Below are the calculated mean nearest-neighbour distance and band gap of 6 crystals of space group Immm that contain sulfur. All values were obtained with r2SCAN in GPAW.

| crystal | mean nearest-neighbour distance (Å) | band gap (eV) |
|---|---|---|
| Sr2PdS3 | 2.575 | 0.000 |
| SnPb4S5 | 2.952 | 0.303 |
| Pb5Se4S | 3.046 | 0.622 |
| Ge5Se3S2 | 2.736 | 0.000 |
| Ge5Se4S | 2.763 | 0.000 |
| Pb3Se2S | 3.025 | 0.601 |

In most cases, a larger band gap goes with a larger mean nearest-neighbour distance. For the 3 crystals that contain lead, the mean band gap is 0.509 eV. For the remaining crystals it is 0.000 eV.